Consider the 11 crystals of space group P-6m2 that contain nitrogen in the table below, whose formation energy, density of states near the Fermi level and lattice parameter a have been obtained from rev-vdW-DF2 calculations run in VASP. Unlike the other columns, the mean atomic mass needs no calculation of this kind, since it follows from the formula.

| crystal | formation energy (eV/atom) | DOS within 0.2 eV of the Fermi level (states/eV per atom) | a (Å) | mean atomic mass (u) |
|---|---|---|---|---|
| Ag4NCl | 0.63 | 0.24 | 4.303 | 80.2 |
| SrSiN2 | 0.90 | 0.52 | 3.683 | 35.9 |
| SiPbN2 | 1.00 | 0.60 | 3.549 | 65.8 |
| SiSnN2 | 0.51 | 0.54 | 3.415 | 43.7 |
| CdSiN2 | 0.93 | 0.53 | 3.398 | 42.1 |
| TiBPN | -0.65 | 0.27 | 3.290 | 25.9 |
| Ga2BSbN4 | 0.74 | 0.24 | 3.272 | 41.0 |
| MgSiN2 | 0.32 | 0.67 | 3.235 | 20.1 |
| SiGeN2 | 0.19 | 0.47 | 3.176 | 32.2 |
| FeBPN | 0.19 | 0.52 | 3.152 | 27.9 |
| NiBPN | 0.38 | 0.53 | 3.148 | 28.6 |

Sorting the crystals by formation energy leaves the density of states near the Fermi level scattered, so within this table the two are not clearly related. The density of states near the Fermi level increases steadily through the series SiGeN2 0.47 states/eV per atom, SiSnN2 0.54 states/eV per atom, SiPbN2 0.60 states/eV per atom, in which one element descends its group of the periodic table.